# Computed maximum atomic spin moment and lattice parameter b for a set of crystals of space group C222 that contain oxygen

For 10 crystals of space group C222 that contain oxygen, the maximum atomic spin moment and lattice parameter b were calculated with PBE+U, using VASP. The results are given in the table below.

\begin{tabular}{lrr}
\hline
crystal & max. spin moment of an atom (μB) & b (Å) \\
\hline
Gd3YV4O16 & 6.84 & 10.299 \\
MnFe3Sb8O16 & 4.61 & 12.463 \\
Mn7Cr4CoO16 & 4.58 & 8.951 \\
Mn7Fe4CuO16 & 4.53 & 8.929 \\
LiMnGe2O6 & 3.78 & 10.580 \\
CoAgSn2O6 & 3.00 & 10.493 \\
Cr3Co9O16 & 3.00 & 8.404 \\
Zn3Cr8CoO16 & 2.94 & 8.487 \\
BaSr2V6O18 & 0.00 & 12.808 \\
La3YV4O16 & 0.00 & 10.506 \\
\hline
\end{tabular}

At the upper end of the lattice parameter b values is BaSr2V6O18, with 12.808 Å. At the lower end is Cr3Co9O16, with 8.404 Å. In this table, the maximum atomic spin moment and the lattice parameter b show no clear relation to each other. MnFe3Sb8O16 and Mn7Cr4CoO16 have nearly the same maximum atomic spin moment (4.61 μB and 4.58 μB), yet their values of lattice parameter b differ clearly: 12.463 Å and 8.951 Å. The 3 crystals that contain chromium have a mean lattice parameter b of 8.614 Å. For the others, the mean is 10.868 Å. Not all of these crystals are known to be makeable. Some exist only on paper, and calculations of this kind do not settle the question.